### Computed values for crystals of space group Pm-3n: lattice parameter a, formation energy and density

For 8 crystals of space group Pm-3n, the lattice parameter a, formation energy and density were calculated with r2SCAN+SOC using the unnamed code, and the results are collected in the following table. The mean atomic mass needs no calculation, since it is determined by the formula of each crystal.

```
crystal  a (Å)  formation energy (eV/atom)  density (g/cm³)  mean atomic mass (u)
GaRe3     4.89                      0.2662             17.9                   157
RhMo3     4.96                      0.0132             10.7                    98
Ti3Cu     4.97                     −0.0600              5.6                    52
IrMo3     4.97                     −0.1033             13.0                   120
GaMo3     4.94                     −0.1876              9.9                    89
Nb3Ga     5.16                     −0.2417              8.4                    87
Ti3Pd     5.04                     −0.3505              6.5                    63
Ti3Ir     4.99                     −0.6273              9.0                    84
```

In general, the lattice parameter a is smaller where the formation energy is higher, with some exceptions. Not every pair follows this rule. With −0.0600 eV/atom against −0.1876 eV/atom, Ti3Cu has a higher formation energy than GaMo3, but its lattice parameter a is larger: 4.97 Å compared with 4.94 Å.